# Computed values of maximum zone-centre phonon frequency without LO shift, formation energy and minimum optical phonon frequency for crystals that contain gallium

The table below contains 11 crystals that contain gallium, together with their maximum zone-centre phonon frequency without LO shift, formation energy and minimum optical phonon frequency as calculated in CP2K with rev-vdW-DF2.

```
crystal               max. phonon at Γ, no LO shift (cm⁻¹)  formation energy (eV/atom)  min. optical phonon at Γ (cm⁻¹)
Al2Ga2SbAs3 (P-4m2)                                  361.0                       -0.30                             -152
YGa2N3 (Immm)                                        580.5                       -0.68                             -258
LiGaSeS (I2_12_12_1)                                 376.1                       -1.02                               78
Ga2InSb3 (Imm2)                                      201.2                       -0.10                              -29
GaAlN2 (R-3m)                                        670.3                       -0.77                              175
Li2GaRh (F-43m)                                      436.4                       -0.41                              180
Ga3AuAs2Se2 (P-4m2)                                  274.5                       -0.27                             -105
ScGaN2 (R-3m)                                        626.1                       -1.15                              132
GaIn3Sb4 (Amm2)                                      248.5                       -0.08                             -106
GaCuS2 (I-42d)                                       339.6                       -0.68                               44
GaPt2Bi (Pmmn)                                       220.3                       -0.32                              -74
```

The maximum zone-centre phonon frequency without LO shift ranges from 201.2 cm⁻¹ for Ga2InSb3 to 670.3 cm⁻¹ for GaAlN2. The table shows a tendency for the formation energy to be lower in crystals whose maximum zone-centre phonon frequency without LO shift is higher. One exception concerns YGa2N3 and LiGaSeS. The maximum zone-centre phonon frequency without LO shift is higher for YGa2N3 (580.5 cm⁻¹) than for LiGaSeS (376.1 cm⁻¹), while the formation energy of YGa2N3, at -0.68 eV/atom, is higher than that of LiGaSeS, at -1.02 eV/atom. The mean maximum zone-centre phonon frequency without LO shift is 625.6 cm⁻¹ for the 3 crystals that contain nitrogen and 307.2 cm⁻¹ for the others. The table reports phonon frequencies, with imaginary frequencies written as negative values. An imaginary frequency signifies that this form of the structure is not stable.